## Table of mean nearest-neighbour distance and surface energy for films with (010) faces

The 15 films with (010) faces in the table are listed with their mean nearest-neighbour distance and surface energy. These were obtained from calculations with PBEsol in GPAW.

| crystal | crystal structure | film | mean nearest-neighbour distance (Å) | surface energy (J/m²) |
|---|---|---|---|---|
| CsRbSiI5Br(010) | Imm2 | 15.9 Å | 2.865 | 0.09 |
| CuAuSn2(010) | Imm2 | 15.7 Å | 2.635 | 1.18 |
| SiGeSn2(010) | Cm | 8.3 Å | 2.610 | 0.65 |
| TiGe2(010) | Immm | 3.5 Å | 2.602 | 1.27 |
| Ga(010) | Cmce | 11.5 Å | 2.596 | 1.01 |
| TiVSi4(010) | Amm2 | 5.2 Å | 2.470 | 2.13 |
| YNi(010) | Pnma | 4.1 Å | 2.458 | 1.38 |
| TiPdSi2(010) | P2_1/m | 5.3 Å | 2.432 | 1.59 |
| PdPtSi2(010) | Pmn2_1 | 11.1 Å | 2.411 | 1.79 |
| Al4As3P(010) | Cm | 9.9 Å | 2.397 | 0.76 |
| CoNiSiGe(010) | Pmn2_1 | 5.3 Å | 2.322 | 2.33 |
| Al3GaS6(010) | Cm | 5.4 Å | 2.236 | 0.44 |
| Au2S3(010) | Fdd2 | 3.5 Å | 2.193 | 0.25 |
| Ge2N2O(010) | Cmc2_1 | 11.6 Å | 1.792 | 1.62 |
| LiC(010) | Immm | 21.7 Å | 1.721 | 0.93 |

The surface energy ranges from 0.09 J/m² for CsRbSiI5Br(010) to 2.33 J/m² for CoNiSiGe(010). Between the surface energy and the mean nearest-neighbour distance there is no clear relation in this data. Mean surface energy: 1.66 J/m² for the 3 crystals that contain titanium, 1.04 J/m² for the rest. The surface energy is almost equal for TiPdSi2(010) and Ge2N2O(010), at 1.59 J/m² and 1.62 J/m². Their mean nearest-neighbour distance differs clearly: 2.432 Å against 1.792 Å.